## Crystals of three elements and their Poisson's ratio, maximum zone-centre phonon frequency without LO shift and bulk modulus

Set out below are the Poisson's ratio, maximum zone-centre phonon frequency without LO shift and bulk modulus of 8 crystals of three elements. Every value was calculated with SevenNet, using SevenNet-0.

| crystal | structure | Poisson's ratio | max. phonon at Γ, no LO shift (cm⁻¹) | bulk modulus (GPa) |
|---|---|---|---|---|
| MnHI | P6_3/mmc | 0.2828 | 2060.0 | 24 |
| KBiO2 | R-3m | 0.2706 | 394.0 | 57 |
| AlB5Sb6 | Cm | 0.3509 | 525.5 | 98 |
| SrPbO3 | Imma | 0.3190 | 567.0 | 102 |
| Pd2SiGe | Pmn2_1 | 0.4096 | 318.1 | 130 |
| ZnCuO2 | P-4m2 | 0.4214 | 451.4 | 136 |
| CoNiCu2 | Imm2 | 0.3418 | 257.9 | 155 |
| Hf3WO8 | P-4m2 | 0.3565 | 613.5 | 157 |

The extremes of Poisson's ratio are found in ZnCuO2 (0.4214) and KBiO2 (0.2706). Taken as a whole, the table shows the Poisson's ratio increasing with the bulk modulus, albeit not in every case. Compare CoNiCu2 with Pd2SiGe: the bulk modulus is higher for CoNiCu2 (155 GPa, against 130 GPa), whereas the Poisson's ratio is lower (0.3418, against 0.4096).